Crystals of space group P-6m2 that contain oxygen and their density and lattice parameter a

I calculated the density and lattice parameter a of 8 crystals of space group P-6m2 that contain oxygen with optB88-vdW, running SIESTA 5.4.2, and set out the values in the table below.

| crystal | density (g/cm³) | a (Å) |
|---|---|---|
| MgZnO2 | 4.4 | 3.5091 |
| Sc2NiSnO6 | 5.0 | 3.5362 |
| Ga2SeSO | 5.0 | 3.4670 |
| Ga2NiSnO6 | 5.9 | 3.4231 |
| Co2SeSO | 5.9 | 3.2343 |
| WMoO4 | 8.3 | 2.8330 |
| WSO | 8.7 | 3.0050 |
| WSeO | 9.7 | 3.0660 |

The largest lattice parameter a in the table belongs to Sc2NiSnO6 and the smallest to WMoO4. By and large, density and lattice parameter a run against each other in this table. A counterexample: WSeO (density 9.7 g/cm³, lattice parameter a 3.0660 Å) and WMoO4 (density 8.3 g/cm³, lattice parameter a 2.8330 Å). The density of WSeO is higher, yet its lattice parameter a is larger. Averaged over the 3 crystals that contain tungsten, the lattice parameter a is 2.9680 Å. For the remaining crystals the mean is 3.4339 Å.